Crystals that contain gallium compared by maximum atomic spin moment and formation energy

In this section we look at 8 crystals that contain gallium, whose maximum atomic spin moment and formation energy were calculated with PBE in Quantum ESPRESSO 7.5 and are given in the table below. We should add that the mean atomic mass does not come from the calculations, since it is fixed by the chemical formula alone.

```
crystal              max. spin moment of an atom (μB)  formation energy (eV/atom)  mean atomic mass (u)
Ga2FeF9 (P-3m1)                                   4.0                     -2.4997                 30.52
CrGa2O4 (spinel)                                  3.0                     -1.5745                 36.49
Ga2CoO4 (spinel)                                  2.4                     -1.4884                 37.48
GaInFe2O6 (P-3m1)                                 3.3                     -1.3646                 39.22
GaFe3N (Pm-3m)                                    1.7                     -0.1638                 50.25
Ga2Fe3Co3Ni2 (P4mm)                               2.9                     -0.1393                 60.12
Mn3GaFe3Ge (P4mm)                                 2.2                     -0.0690                 59.34
Cr6GaBi (P-6m2)                                   0.3                      0.3976                 73.83
```

We can see a general tendency here: where the formation energy is higher, the maximum atomic spin moment is mostly smaller. Looking closely, GaInFe2O6 and CrGa2O4 do not fit the pattern. The formation energy is -1.3646 eV/atom for GaInFe2O6 and -1.5745 eV/atom for CrGa2O4, while the maximum atomic spin moment is 3.3 μB for GaInFe2O6 and 3.0 μB for CrGa2O4, so the maximum atomic spin moment of GaInFe2O6 is larger. The maximum atomic spin moment is largest for Ga2FeF9, where it reaches 4.0 μB, and smallest for Cr6GaBi, where it comes to 0.3 μB.